Properties of crystals of four elements: effective hole mass and mean nearest-neighbour distance

Using VASP 6.6.1, the effective hole mass and mean nearest-neighbour distance of 11 crystals of four elements were calculated with PBEsol. The results are tabulated below.

| crystal | structure | hole mass (mₑ) | mean nearest-neighbour distance (Å) |
|---|---|---|---|
| Cs3RbI2Br2 | I4mm | 1.25 | 3.7154 |
| ZnAl4As4S | R3m | 0.29 | 2.4024 |
| Mg2GaCuS4 | I-42m | 0.78 | 2.3291 |
| Ba3SrSn4O8 | P1 | 0.84 | 2.2224 |
| Sc4AlIn3N8 | Pm | 0.48 | 2.2063 |
| AlGaPN | Pmc2_1 | 0.40 | 2.0415 |
| HfTiN2O | Cm | 0.79 | 2.0244 |
| Ba3SrSi4N8 | Cm | 0.78 | 1.9869 |
| Hf2SiGe3N8 | R-3m | 0.82 | 1.9748 |
| AlGa2In2N5 | R3m | 0.28 | 1.9598 |
| Sn2Pb4P2O13 | Imm2 | 0.86 | 1.9175 |

The mean nearest-neighbour distance is largest for Cs3RbI2Br2 and smallest for Sn2Pb4P2O13, with values of 3.7154 Å and 1.9175 Å respectively. The effective hole mass and the mean nearest-neighbour distance do not appear to be related in any clear way here.

Whether all of these crystals can be made is not shown by calculations of this kind, and some exist only on paper.